For 6 films that contain nitrogen, the ionisation energy and band gap were calculated with PBE using VASP, and the results are collected in the following table. Prior to the calculations reported here, each structure was relaxed with r2SCAN.

```
crystal         crystal structure    film  ionisation energy (eV)  band gap (eV)
Sc2GaN3(100)               Cmc2_1  16.1 Å                    2.94          1.043
Sc4AlGaN6(010)               C2/m  13.8 Å                    3.33          0.636
KH2N(100)                P4_2/ncm  12.4 Å                    3.48          2.036
Al2PN(11-20)                 P3m1   5.2 Å                    5.36          1.440
GaAlN2(100)                 P-4m2   7.9 Å                    5.45          1.813
NaNO2(010)                   Imm2   5.4 Å                    6.39          2.527
```

The ionisation energy spans from 2.94 eV for Sc2GaN3(100) up to 6.39 eV for NaNO2(010). On the whole, a larger band gap goes with a higher ionisation energy in this table. Sc2GaN3(100) and Sc4AlGaN6(010) run against this tendency: the band gap of Sc2GaN3(100) is larger (1.043 eV against 0.636 eV), yet its ionisation energy is lower (2.94 eV against 3.33 eV). Averaged over the 3 crystals that contain gallium, the ionisation energy is 3.91 eV. For the remaining crystals the mean is 5.08 eV.